Crystals that contain zinc compared by mean nearest-neighbour distance, shear modulus and minimum optical phonon frequency

Calculated values of mean nearest-neighbour distance, shear modulus and minimum optical phonon frequency are tabulated for 9 crystals that contain zinc. The method is PET-OMat-S and the program UPET 0.3.1.

```
crystal	mean nearest-neighbour distance (Å)	shear modulus (GPa)	min. optical phonon at Γ (cm⁻¹)
KEuZn5Pd5 (Cmm2)	2.70	35.87	48
TiZnNiCu (P4mm)	2.54	37.82	139
MnZnW (Ama2)	2.42	78.02	56
Zn3GaNi3As (Amm2)	2.55	29.70	32
Mg3Zn3Ga4N8 (C2)	2.00	42.46	44
BaCa7Zn4S12 (Pm)	2.52	24.51	41
ZnAg2Au (Pmm2)	2.85	22.43	59
Zn3CdTe3S (Pm)	2.57	20.79	33
Zn5Te4S (R3m)	2.58	21.40	28
```

On the whole, the shear modulus is lower where the mean nearest-neighbour distance is larger. The tendency does not hold for KEuZn5Pd5 and BaCa7Zn4S12. Although KEuZn5Pd5 has the larger mean nearest-neighbour distance of the two (2.70 Å, 2.52 Å), its shear modulus of 35.87 GPa is higher than the 24.51 GPa of BaCa7Zn4S12. The tendency also fails for ZnAg2Au and Zn3CdTe3S. Although ZnAg2Au has the larger mean nearest-neighbour distance of the two (2.85 Å, against 2.57 Å for Zn3CdTe3S), its shear modulus is higher: 22.43 GPa as opposed to 20.79 GPa. Calculations of this sort leave open whether all these crystals can be made. Some have so far existed only on paper.